Below are the surface energy and work function of 10 films that contain antimony. All values were calculated with r2SCAN, using VASP 6.6.1.

| crystal | crystal structure | film | surface energy (J/m²) | work function (eV) |
|---|---|---|---|---|
| SbO2(110) | C2/c | 7.9 Å | 1.3 | 6.549 |
| NiSb2(010) | Pnnm | 9.4 Å | 0.8 | 4.666 |
| SrCaSb(100) | I4/mmm | 7.2 Å | 0.7 | 2.888 |
| ThSb(001) | rock salt | 12.6 Å | 0.7 | 3.461 |
| YSb(001) | rock salt | 15.3 Å | 0.6 | 4.072 |
| NiSbS(001) | P2_13 | 5.9 Å | 0.5 | 4.686 |
| La2SbTe3(100) | P4/nmm | 4.4 Å | 0.5 | 5.311 |
| AuSnSb(001) | P2_13 | 13.3 Å | 0.4 | 4.423 |
| AgSbSe(010) | Pnma | 8.6 Å | 0.4 | 4.970 |
| MgGeSb2(11-20) | P3m1 | 6.6 Å | 0.3 | 5.041 |

The work function ranges from 2.888 eV for SrCaSb(100) to 6.549 eV for SbO2(110). Between the surface energy and the work function there is no clear relation in this data.